## Formation energy, density of states near the Fermi level and density of crystals of three elements

The table below holds the formation energy, density of states near the Fermi level and density for 16 crystals of three elements. All values are computed with LDA in the unnamed code.

```
crystal    structure  formation energy (eV/atom)  DOS within 0.2 eV of the Fermi level (states/eV per atom)  density (g/cm³)
B4SbN3          Pmm2                      0.0388                                                      0.267              3.3
TiAlO3           R3c                     -3.2085                                                      0.496              4.4
TiAl4Mo         Amm2                     -0.3145                                                      0.625              4.7
Ti2Se3S         P3m1                     -1.2432                                                      0.308              5.3
Ga2IN          P-6m2                     -0.1507                                                      0.159              5.7
Sc2CoSn       P4/mmm                     -0.5290                                                      0.796              6.3
Ga2BiAs          R3m                     -0.0654                                                      0.113              6.7
In4SbN3        P-43m                      0.1971                                                      0.257              6.9
TiTaO4          Cmmm                     -3.2127                                                      0.593              7.5
Ni2SiGe         P2_1                     -0.3456                                                      0.351              7.8
AlFe2Mo      Heusler                     -0.2794                                                      0.920              8.3
Nb2MoN3         Immm                     -1.0641                                                      0.536              8.8
CoNiCu2         P4mm                      0.0463                                                      0.729              9.7
Ta3V2N5         Amm2                     -1.4992                                                      0.116             12.4
Ta3Nb2N5        Amm2                     -1.5405                                                      0.079             12.7
Mn3Cr3Ir2      P-6m2                     -0.0907                                                      1.183             12.9
```

I find the highest formation energy for In4SbN3 (0.1971 eV/atom) and the lowest formation energy for TiTaO4 (-3.2127 eV/atom). Across this table, the density of states near the Fermi level shows no clear dependence on the formation energy. The mean formation energy comes to -1.9947 eV/atom over the 4 crystals that contain titanium, and to -0.4402 eV/atom over all others. LDA usually gives volumes slightly smaller than measured ones, and so densities that are slightly too high.